Results for point defects in crystals that contain oxygen: change in volume per atom, maximum atomic spin moment and distance to the site's neighbours

Below are 10 point defects in crystals that contain oxygen with their change in volume per atom, maximum atomic spin moment and distance to the site's neighbours. All values were calculated with r2SCAN in the unnamed plane-wave code.

| crystal | crystal structure | defect | change in volume (%) | max. spin moment of an atom (μB) | mean distance to neighbours (Å) |
|---|---|---|---|---|---|
| Si3GeO8 | P2/m | Bi-doped, cell of 48 atoms | 5.09 | 0.153 | 2.1082 |
| Ta2O5 | Pmmn | 5% As | 4.51 | 0.453 | 2.4095 |
| GaCuO2 | Pna2_1 | Pb-doped, cell of 32 atoms | 4.36 | 0.373 | 2.6174 |
| YAlO3 | R32 | Sn-doped, cell of 40 atoms | 2.38 | 0.150 | 2.2227 |
| Nb2O5 | C2/c | Zr-doped, cell of 28 atoms | 2.32 | 0.636 | 2.0998 |
| CaSeO4 | I4_1/a | F-doped, cell of 24 atoms | 2.09 | 0.171 | 2.2067 |
| Mg2VO4 | spinel | Fe-doped, cell of 28 atoms | 0.61 | 3.898 | 1.9049 |
| LiLa2FeO6 | R-3 | F-doped, cell of 40 atoms | 0.20 | 2.402 | 1.9952 |
| MgO | rock salt | Co-doped, cell of 54 atoms | 0.05 | 2.608 | 2.1238 |
| MnHgO3 | cubic perovskite | 12.5% Ag | -0.25 | 2.387 | 2.7076 |

There is a general tendency for the maximum atomic spin moment to be smaller where the change in volume per atom is larger. Fe-doped Mg2VO4 goes against this: its change in volume per atom is larger than that of MnHgO3 with 12.5% Ag (0.61 % against -0.25 %), yet its maximum atomic spin moment is larger (3.898 μB against 2.387 μB). There's a further case with Ta2O5 with 5% As and Sn-doped YAlO3. Of the two, Ta2O5 with 5% As has the larger change in volume per atom, 4.51 % compared with 2.38 %, but its maximum atomic spin moment of 0.453 μB is larger than the 0.150 μB of Sn-doped YAlO3. Of all the crystals here, Bi-doped Si3GeO8 has the largest change in volume per atom (5.09 %) and MnHgO3 with 12.5% Ag the smallest (-0.25 %).